The table lists the minimum direct gap, effective electron mass and volume per atom of 12 crystals of space group C2, calculated with PBEsol in the unnamed code.

| crystal | minimum direct gap (eV) | electron mass (mₑ) | volume per atom (Å³) |
|---|---|---|---|
| Mg2Cd3Sn3O8 | 1.047 | 1.074 | 14.73 |
| SnSiO4 | 2.576 | 0.622 | 17.83 |
| AlPSe2S2 | 1.605 | 0.607 | 23.78 |
| Cd3Cu2Sn3O8 | 0.728 | 0.528 | 14.46 |
| SiGe3O8 | 3.740 | 0.502 | 14.74 |
| Li2Al2SeS3 | 3.201 | 0.422 | 20.34 |
| Zn3Si2GeP6 | 0.629 | 0.201 | 18.99 |
| Mg2Cd2Te3Se | 1.367 | 0.126 | 31.95 |
| Al3InSb2As2 | 1.038 | 0.081 | 27.02 |
| Mg2Ge2Sb3P | 0.514 | 0.069 | 28.45 |
| AlGaCu2Te2Se2 | 0.404 | 0.064 | 24.03 |
| Cd2Si2Sb3P | 0.407 | 0.056 | 27.25 |

The effective electron mass is largest for Mg2Cd3Sn3O8 (1.074 mₑ) and smallest for Cd2Si2Sb3P (0.056 mₑ). The volume per atom tends to be smaller where the effective electron mass is larger. An exception: the effective electron mass of Mg2Cd2Te3Se is larger than that of AlGaCu2Te2Se2 (0.126 mₑ against 0.064 mₑ), but its volume per atom is larger (31.95 Å³ against 24.03 Å³). Of the crystals, 3 contain tin. Their mean effective electron mass is 0.741 mₑ, against 0.236 mₑ for the others.